### Computed distance to the site's neighbours, maximum atomic spin moment and substitution energy across point defects in crystals that contain aluminium

The table below lists the distance to the site's neighbours, maximum atomic spin moment and substitution energy of 18 point defects in crystals that contain aluminium. All values were calculated with r2SCAN+rVV10 in the unnamed plane-wave code.

| crystal | crystal structure | defect | mean distance to neighbours (Å) | max. spin moment of an atom (μB) | substitution energy (eV) |
|---|---|---|---|---|---|
| CaAl2O4 | P2_1/m | Hg-doped, cell of 56 atoms | 2.14 | 0.3 | 11.2 |
| ScAlGaInO6 | R3 | Pb-doped, cell of 40 atoms | 2.32 | 0.2 | 7.8 |
| MnAl2O4 | spinel | Bi-doped, cell of 56 atoms | 2.20 | 3.9 | 6.6 |
| AlAgO2 | Pna2_1 | Zn-doped, cell of 32 atoms | 1.94 | 0.1 | 6.0 |
| MgAl2O4 | Cmcm | Co-doped, cell of 70 atoms | 1.99 | 3.0 | 5.6 |
| ZnAl2O4 | spinel | As-doped, cell of 28 atoms | 2.12 | 0.3 | 5.4 |
| AlN | zinc blende | Ni-doped, cell of 54 atoms | 1.94 | 1.7 | 5.0 |
| Al4GaInN6 | Cm | C-doped, cell of 48 atoms | 2.00 | 0.4 | 4.8 |
| AlGa2In3N6 | Cm | Hg-doped, cell of 36 atoms | 2.25 | 0.2 | 4.7 |
| ScAl2In3N6 | P31m | Hg-doped, cell of 36 atoms | 2.24 | 0.2 | 3.8 |
| AlIn3N4 | P-43m | Fe-doped, cell of 32 atoms | 1.98 | 3.6 | 3.3 |
| AlGa3O6 | R3 | Zn-doped, cell of 40 atoms | 2.06 | 0.1 | 3.2 |
| Al3Ga4As5P2 | R3m | Fe-doped, cell of 42 atoms | 2.41 | 3.6 | 1.7 |
| Zn2AlCuTe4 | I-42m | Pb-doped, cell of 40 atoms | 2.97 | 0.1 | 1.6 |
| AlFeCo2 | Heusler | Sn-doped, cell of 32 atoms | 2.52 | 3.0 | 1.3 |
| LaAlO3 | R-3c | Ti-doped, cell of 40 atoms | 1.99 | 0.7 | 1.0 |
| Al3Co | P4/mmm | Mn-doped, cell of 32 atoms | 2.59 | 2.8 | 0.6 |
| Mn3Al10 | P6_3/mmc | Co-doped, cell of 26 atoms | 2.60 | 2.2 | −0.3 |

In this table the maximum atomic spin moment and the substitution energy show no clear relation to each other. All defects here carry no charge. Their energies refer to atoms exchanged with the pure elements.